# Computed substitution energy and maximum gap near the Fermi level for germanium-doped crystals

The substitution energy and maximum gap near the Fermi level of 15 germanium-doped crystals are listed in the table below. All values were calculated at the PBE level with VASP 6.6.1.

| crystal | crystal structure | defect | substitution energy (eV) | max. gap near the Fermi level (eV) |
|---|---|---|---|---|
| ScAlMgO4 | R3m | Ge-doped, +0.5% biaxial strain in the (0001) plane, cell of 28 atoms | 5.40 | 2.510 |
| SiO2 | P4_12_12 | Ge-doped, cell of 24 atoms | 3.72 | 4.973 |
| Al2GaInN4 | I-4 | Ge-doped, cell of 32 atoms | 3.58 | 1.695 |
| B6As | R-3m | Ge-doped, cell of 28 atoms | 2.99 | 1.815 |
| Al3GaO6 | R-3 | Ge-doped, cell of 40 atoms | 2.75 | 3.043 |
| Si3N4 | P31c | Ge-doped, cell of 28 atoms | 2.59 | 4.275 |
| Al5As4P | R3m | Ge-doped, cell of 40 atoms | 2.14 | 1.173 |
| HfSi2SnO8 | I-4m2 | Ge-doped, cell of 48 atoms | 1.72 | 2.130 |
| AlB2P3 | Cmc2_1 | Ge-doped, cell of 72 atoms | 1.60 | 0.836 |
| AlInAsP | Pm | Ge-doped, cell of 24 atoms | 1.57 | 0.638 |
| Ga2AsP | R3m | Ge-doped, cell of 28 atoms | 1.41 | 0.545 |
| Li3PS4 | Fmm2 | Ge-doped, −0.75% biaxial strain in the (110) plane, cell of 32 atoms | 1.22 | 2.806 |
| Cu3BiS3 | P2_12_12_1 | Ge-doped, cell of 28 atoms | 0.19 | 0.742 |
| Cu2ZnSnS4 | I-4 | Ge-doped, cell of 32 atoms | 0.10 | 0.412 |
| Si | diamond | Ge-doped, cell of 54 atoms | 0.08 | 0.606 |

The smallest maximum gap near the Fermi level is obtained for Ge-doped Cu2ZnSnS4, with 0.412 eV, and the largest for Ge-doped SiO2, with 4.973 eV. In most cases, the maximum gap near the Fermi level is larger where the substitution energy is higher. An exception is found for Ge-doped Al5As4P and Ge-doped Li3PS4. The substitution energy of Ge-doped Al5As4P is higher (2.14 eV against 1.22 eV), yet its maximum gap near the Fermi level is smaller (1.173 eV against 2.806 eV). Likewise, Ge-doped ScAlMgO4 has a higher substitution energy than Ge-doped Si3N4 (5.40 eV and 2.59 eV, respectively), yet the maximum gap near the Fermi level of Ge-doped ScAlMgO4 is smaller (2.510 eV compared with 4.275 eV). For the 4 crystals that contain oxygen, the maximum gap near the Fermi level averages 3.164 eV, against 1.413 eV for all other entries.